Crystals of space group P4_2nm that contain fluorine: lattice parameter a, band gap on the k-point mesh, maximum atomic spin moment and formation energy

None of the numbers in this table were measured. They are the lattice parameter a, band gap on the k-point mesh, maximum atomic spin moment and formation energy of 9 crystals of space group P4_2nm that contain fluorine, computed with PBE+U in VASP 6.6.1. A gap below 0.1 eV counts as zero.

| crystal | a (Å) | gap on the k-point mesh (eV) | max. spin moment of an atom (μB) | formation energy (eV/atom) |
|---|---|---|---|---|
| VTlCdF6 | 5.406 | 2.34 | 1.9 | −2.687 |
| GaTlFeF6 | 5.263 | 3.33 | 3.8 | −2.555 |
| Fe2AgF6 | 5.045 | 1.67 | 4.4 | −2.304 |
| NaMnCuF6 | 5.038 | 0.23 | 3.9 | −2.520 |
| MnCoHgF6 | 5.026 | 1.28 | 4.7 | −2.331 |
| InNiCuF6 | 4.928 | 0.00 | 1.8 | −2.269 |
| NaVZnF6 | 4.898 | 2.59 | 1.9 | −2.994 |
| NaNiRhF6 | 4.860 | 1.72 | 1.8 | −2.296 |
| LiMnRhF6 | 4.818 | 1.74 | 4.7 | −2.562 |

Of all the crystals in the table, VTlCdF6 has the largest lattice parameter a, at 5.406 Å, and LiMnRhF6 has the smallest, at 4.818 Å. The lattice parameter a does not appear to follow the band gap on the k-point mesh in any clear way for this set of crystals.